**Survey of crystals of four elements: shear modulus, bulk modulus and density**

The table lists the shear modulus, bulk modulus and density of 8 crystals of four elements, all calculated with PET-OMat-S in UPET.

```
crystal             shear modulus (GPa)  bulk modulus (GPa)  density (g/cm³)
Zn6TeSe3S2 (Cm)                      27               56.43            4.869
Sr2Au3PdGe4 (Ibam)                   22               67.04            8.896
Zr2TiMoSi8 (P2)                     101              141.46            5.019
ZrHf4Ta5Si6 (P3)                     76              155.58           11.212
Li2TaPO6 (R3)                       133              173.32            5.877
Sc2AlInN4 (Cmmm)                    132              192.68            5.347
TiTa2NbO8 (Imm2)                     92              220.30            7.375
Nb4CrC2N3 (P-6m2)                   201              308.40            7.610
```

Of all entries, Nb4CrC2N3 shows the highest bulk modulus and Zn6TeSe3S2 the lowest bulk modulus. In general, the shear modulus is higher where the bulk modulus is higher, though not in every case. Compare TiTa2NbO8 with Li2TaPO6: a higher bulk modulus for TiTa2NbO8 (220.30 GPa against 173.32 GPa) comes with a lower shear modulus (92 GPa against 133 GPa).

Whether every crystal here can actually be made is not answered by these calculations. Some are known only on paper.